For 6 crystals of space group Pmn2_1 that contain germanium we have calculated the formation energy, lattice parameter b and lattice parameter c with HSE06, and the runs were done in the unnamed plane-wave code. The results are tabulated below. The mean atomic mass given in the table is simply taken from the formula of each crystal.

| crystal | formation energy (eV/atom) | b (Å) | mean atomic mass (u) | c (Å) |
|---|---|---|---|---|
| NiPtSiGe | −0.561 | 5.484 | 88.62 | 5.857 |
| FeAg2GeSe4 | −0.400 | 7.352 | 82.51 | 6.849 |
| TiPtSiGe | −0.632 | 5.594 | 85.92 | 6.282 |
| CoPtSiGe | −0.436 | 5.340 | 88.68 | 5.978 |
| IrGeP | −0.642 | 5.380 | 98.61 | 6.085 |
| PdPtSiGe | −0.668 | 5.726 | 100.55 | 6.057 |

On the whole, crystals with a higher formation energy have a lower mean atomic mass. The tendency is not without exceptions. CoPtSiGe goes against this: its formation energy is higher than that of TiPtSiGe (−0.436 eV/atom against −0.632 eV/atom), yet its mean atomic mass is higher (88.68 u against 85.92 u).